Crystals of space group I4/mcm: basal-plane thermal expansion coefficient at 300 K and elastic constant C12

Calculations with PET-OMAD-S in UPET provided the basal-plane thermal expansion coefficient at 300 K and elastic constant C12 of the 9 crystals of space group I4/mcm in the table.

| crystal | basal-plane thermal expansion coefficient at 300 K (×10⁻⁶/K) | C12 (GPa) |
|---|---|---|
| InTlTe2 | 33 | 16.09 |
| KInSe2 | 52 | 10.35 |
| Al2Cu | 17 | 76.48 |
| KInTe2 | 16 | 10.89 |
| CsInSe2 | 33 | 8.21 |
| KHF2 | 44 | 25.59 |
| Hf2Ge | 7 | 73.34 |
| BaZrO3 | 15 | 89.83 |
| Hf2Si | 6 | 82.21 |

A higher elastic constant C12 is mostly accompanied by a smaller basal-plane thermal expansion coefficient at 300 K in this table. One deviation concerns KHF2 and KInTe2: with 25.59 GPa against 10.89 GPa, KHF2 has the higher elastic constant C12, yet its basal-plane thermal expansion coefficient at 300 K, 44 ×10⁻⁶/K, is larger than the 16 ×10⁻⁶/K of KInTe2. Averaged over the 4 crystals that contain indium, the elastic constant C12 is 11.38 GPa, while the other crystals give a mean of 69.49 GPa.